Results for crystals of three elements: calculated density, shear modulus and elastic constant C33

Calculations with r2SCAN in the unnamed code provided the density, shear modulus and elastic constant C33 of 16 crystals of three elements, which are presented in the following table.

| crystal | structure | density (g/cm³) | shear modulus (GPa) | C33 (GPa) |
|---|---|---|---|---|
| Ta2IrW | P4/mmm | 18.61 | 92 | 442.8 |
| In3Sb2P | I-4m2 | 5.38 | 24 | 66.9 |
| RbKBr2 | P4/mmm | 3.54 | 10 | 41.7 |
| Ga3BiAs2 | I-4m2 | 6.14 | 36 | 95.1 |
| Cd4TeSe3 | P3m1 | 5.56 | 14 | 77.5 |
| Ti3Co4Pt | R-3m | 9.46 | 71 | 339.8 |
| ThRu2Ge2 | I4/mmm | 10.55 | 78 | 252.1 |
| Zn3Te2Se | P3m1 | 5.52 | 26 | 102.1 |
| Al5AsN4 | I-4 | 3.61 | 98 | 259.3 |
| AlCd2Cu5 | I4/mmm | 8.51 | 45 | 144.2 |
| Cu3AsS4 | I-42m | 4.51 | 36 | 110.4 |
| GaInN2 | P3m1 | 6.56 | 75 | 320.7 |
| W3P2C | R32 | 13.17 | 157 | 563.0 |
| Al4GaIr5 | P4/mmm | 14.01 | 106 | 374.6 |
| MgSnN2 | P3m1 | 5.06 | 63 | 206.8 |
| Si5SnC6 | P3m1 | 4.08 | 170 | 523.7 |

For most pairs of crystals in the table, the one with the higher shear modulus also has the higher elastic constant C33. ThRu2Ge2 and Ti3Co4Pt go against this tendency. ThRu2Ge2 has the higher shear modulus of the two (78 GPa against 71 GPa). Yet its elastic constant C33 is lower: 252.1 GPa against 339.8 GPa. Of all entries, Si5SnC6 has the highest shear modulus and RbKBr2 the lowest shear modulus, at 170 GPa and 10 GPa respectively.